**Crystals of space group P3m1: formation energy and volume per atom**

We calculated formation energy and volume per atom for 12 crystals of space group P3m1 with BLYP+D3, using SIESTA, and put the results in the table below.

| crystal | formation energy (eV/atom) | volume per atom (Å³) |
|---|---|---|
| GaInN2 | -0.345 | 14.187 |
| MgZn5S6 | -1.161 | 20.559 |
| GaInP2 | -0.379 | 24.268 |
| MgCd5S6 | -1.047 | 25.269 |
| MgHg5S6 | -0.604 | 25.797 |
| GaInAs2 | -0.370 | 27.111 |
| Al3Sb2As | -0.503 | 28.498 |
| Al2InSb3 | -0.352 | 32.696 |
| GaInSb2 | -0.220 | 33.941 |
| Al2InBi3 | -0.149 | 36.004 |
| Ca2I3Br | -2.289 | 38.905 |
| Sr2I3Br | -2.382 | 43.535 |

- Sr2I3Br has the largest volume per atom here, 43.535 Å³. At the other end is GaInN2, with 14.187 Å³.
- Sorting by formation energy doesn't put volume per atom in any recognisable order here.
- Averaged over the 3 crystals that contain sulfur, volume per atom comes to 23.875 Å³. For all the others it's 31.016 Å³.